Computed density of states near the Fermi level and volume per atom across crystals that contain lithium

Below are the density of states near the Fermi level and volume per atom for 7 crystals that contain lithium, calculated with PBE+D3(BJ) as implemented in CP2K. The mean atomic mass does not depend on the calculations at all, as it is fixed by the formula.

| crystal | structure | DOS within 0.2 eV of the Fermi level (states/eV per atom) | volume per atom (Å³) | mean atomic mass (u) |
|---|---|---|---|---|
| LiCu2 | P6/mmm | 0.3 | 12.104 | 44.68 |
| LiCd2 | P6/mmm | 0.3 | 20.054 | 77.25 |
| LiAu2 | P6/mmm | 0.3 | 17.058 | 133.63 |
| LiMg | CsCl type | 0.4 | 19.141 | 15.62 |
| Ca2LiGa | Heusler | 0.6 | 25.141 | 39.20 |
| LiMg | WC type | 0.4 | 20.270 | 15.62 |
| LiAu | CsCl type | 0.3 | 14.029 | 101.95 |

The volume per atom spans from 12.104 Å³ for LiCu2 up to 25.141 Å³ for Ca2LiGa. Crystals with a higher density of states near the Fermi level tend to have a larger volume per atom as well, though the trend is not strict. One pair that goes against the trend is LiMg (CsCl type) and LiCd2. The density of states near the Fermi level is 0.4 states/eV per atom for LiMg (CsCl type) and 0.3 states/eV per atom for LiCd2, while the volume per atom is 19.141 Å³ and 20.054 Å³, so the volume per atom of LiMg (CsCl type) is smaller despite its higher density of states near the Fermi level.